We consider here 11 crystals of three elements, whose volume per atom and density were computed with MACE-MPA-0 in MACE and are listed in the table that follows. It should be borne in mind that the mean atomic mass follows from the formula rather than from the calculations.

```json
[
  {"crystal": "Al3Cu2Pt", "structure": "Fmm2", "volume per atom (Å³)": 14.369, "mean atomic mass (u)": 67.2, "density (g/cm³)": 7.764},
  {"crystal": "NbAl2Ru3", "structure": "Cmmm", "volume per atom (Å³)": 14.568, "mean atomic mass (u)": 75.0, "density (g/cm³)": 8.550},
  {"crystal": "ZrW2Mo", "structure": "P2/m", "volume per atom (Å³)": 17.265, "mean atomic mass (u)": 138.7, "density (g/cm³)": 13.341},
  {"crystal": "NaBiTe2", "structure": "Fdd2", "volume per atom (Å³)": 34.328, "mean atomic mass (u)": 121.8, "density (g/cm³)": 5.891},
  {"crystal": "AgAu2Pt3", "structure": "C2", "volume per atom (Å³)": 16.655, "mean atomic mass (u)": 181.2, "density (g/cm³)": 18.064},
  {"crystal": "ZrSn3O8", "structure": "P2", "volume per atom (Å³)": 12.496, "mean atomic mass (u)": 47.9, "density (g/cm³)": 6.371},
  {"crystal": "TaPdGe", "structure": "P-62m", "volume per atom (Å³)": 15.924, "mean atomic mass (u)": 120.0, "density (g/cm³)": 12.513},
  {"crystal": "LuAgO2", "structure": "R-3m", "volume per atom (Å³)": 15.857, "mean atomic mass (u)": 78.7, "density (g/cm³)": 8.242},
  {"crystal": "ZrRuSi", "structure": "half-Heusler", "volume per atom (Å³)": 18.421, "mean atomic mass (u)": 73.5, "density (g/cm³)": 6.622},
  {"crystal": "ZrHf3C4", "structure": "Cmmm", "volume per atom (Å³)": 12.736, "mean atomic mass (u)": 84.3, "density (g/cm³)": 10.997},
  {"crystal": "Cr2CuO4", "structure": "spinel", "volume per atom (Å³)": 10.648, "mean atomic mass (u)": 33.1, "density (g/cm³)": 5.158}
]
```

Taken as a whole, the table shows the volume per atom increasing with the mean atomic mass, albeit not in every case. Compare TaPdGe with ZrRuSi. With 120.0 u against 73.5 u, TaPdGe has a higher mean atomic mass, yet its volume per atom of 15.924 Å³ is smaller than the 18.421 Å³ of ZrRuSi.